Calculations with SevenNet-0+D3(BJ), performed in SevenNet, provide the formation energy and maximum zone-centre phonon frequency without LO shift of the 15 crystals of three elements shown below. Unlike the other columns, the mean atomic mass is derived from the formula rather than from the calculations.

| crystal | structure | mean atomic mass (u) | formation energy (eV/atom) | max. phonon at Γ, no LO shift (cm⁻¹) |
|---|---|---|---|---|
| Hg5SeS4 | Imm2 | 121 | −0.20 | 268.8 |
| HfSiO4 | I4_1/a | 45 | −3.25 | 850.9 |
| LiScBr4 | Cmmm | 62 | −1.89 | 261.6 |
| GdAlO3 | P3m1 | 46 | −3.03 | 725.2 |
| Rb2PdF6 | Fm-3m | 43 | −2.11 | 597.9 |
| GaSbAs2 | R3m | 85 | −0.01 | 239.8 |
| YScN2 | P4/mmm | 40 | −1.93 | 506.9 |
| W4Te3S5 | P3m1 | 107 | −0.63 | 398.0 |
| SiGeO4 | Cmmm | 27 | −2.24 | 893.0 |
| Ga3As2P | I-4m2 | 65 | −0.34 | 335.3 |
| Au2IBr | I4_1md | 150 | −0.19 | 204.4 |
| SnSiO4 | Imm2 | 35 | −2.05 | 1059.9 |
| Ti2SO | Imm2 | 36 | −1.91 | 420.8 |
| LaLuO3 | R-3c | 72 | −3.65 | 650.3 |
| Ga8As3P5 | Pm | 59 | −0.37 | 337.0 |

Crystals with a higher formation energy generally have a lower maximum zone-centre phonon frequency without LO shift. The tendency does not hold for SnSiO4 and LaLuO3: SnSiO4 has the higher formation energy of the two, −2.05 eV/atom against −3.65 eV/atom, but its maximum zone-centre phonon frequency without LO shift, 1059.9 cm⁻¹, is higher than that of LaLuO3, 650.3 cm⁻¹. Averaged over the 6 crystals that contain oxygen, the formation energy is −2.69 eV/atom. The remaining crystals give a mean of −0.85 eV/atom.